## Computed values of ionisation energy, minimum direct gap and electron affinity for sheets that contain tin

In the table that follows, 11 sheets that contain tin are listed together with their ionisation energy, minimum direct gap and electron affinity, as calculated with LDA in GPAW. The crystal structures had been relaxed beforehand with PBE+D3(BJ).

| crystal | form | ionisation energy (eV) | minimum direct gap (eV) | electron affinity (eV) |
|---|---|---|---|---|
| Pt2SnSe6 | 2 layers | 5.35 | 0.73 | 4.95 |
| TiPtSnSe6 | 2 layers | 5.56 | 0.47 | 5.16 |
| GeSnSe4 | single layer | 5.76 | 0.34 | 5.55 |
| GeSn2Se6 | 2 layers | 5.77 | 0.17 | 5.60 |
| SnSe2 | 4 layers | 6.05 | 0.73 | 5.62 |
| PtSnS4 | 3 layers | 6.18 | 1.26 | 5.20 |
| Na2SnH6O6 | single layer | 6.20 | 3.85 | 2.38 |
| SnPb3I8 | 2 layers | 6.20 | 2.09 | 4.19 |
| SnP2S6 | 2 layers | 6.37 | 1.15 | 5.29 |
| GeSnS4 | 3 layers | 6.49 | 1.00 | 5.74 |
| TiSnF8 | single layer | 10.98 | 3.91 | 7.07 |

A tendency is seen for the ionisation energy to increase with the minimum direct gap: crystals with a larger minimum direct gap mostly show a higher ionisation energy. An exception is provided by Pt2SnSe6 and GeSn2Se6. The minimum direct gap is larger for Pt2SnSe6, at 0.73 eV compared with 0.17 eV, yet the ionisation energy of Pt2SnSe6 is lower, at 5.35 eV compared with 5.77 eV.